# Table of formation energy and mean nearest-neighbour distance for crystals of space group P4_2/mnm

The table lists the formation energy and mean nearest-neighbour distance of 12 crystals of space group P4_2/mnm. All values were calculated with PET-OMat-S in UPET 0.3.1.

```
crystal,formation energy (eV/atom),mean nearest-neighbour distance (Å)
Tl3Fe,0.29,2.76
Tl3Ru,0.23,2.75
In3Ru,-0.15,2.69
In3Os,0.02,2.69
CoSn3,0.12,2.65
In3Fe,0.04,2.63
MgNb2Se6,-0.63,2.55
Ga3Re,-0.09,2.52
V2Al,-0.16,2.48
Ga3Ru,-0.36,2.47
Al3Ru,-0.48,2.45
Ga3Fe,-0.23,2.38
```

Where the mean nearest-neighbour distance is larger, the formation energy is usually higher too. MgNb2Se6 and Ga3Fe form an exception. MgNb2Se6 has the larger mean nearest-neighbour distance of the two, with 2.55 Å against 2.38 Å. Its formation energy, however, is lower, with -0.63 eV/atom against -0.23 eV/atom. Another counterexample involves In3Ru and In3Fe. Of the two, In3Ru has the larger mean nearest-neighbour distance: 2.69 Å, while In3Fe has 2.63 Å. Still, In3Ru has a formation energy of -0.15 eV/atom, which is lower than the 0.04 eV/atom of In3Fe. Among these crystals, the formation energy is highest for Tl3Fe (0.29 eV/atom). It is lowest for MgNb2Se6 (-0.63 eV/atom).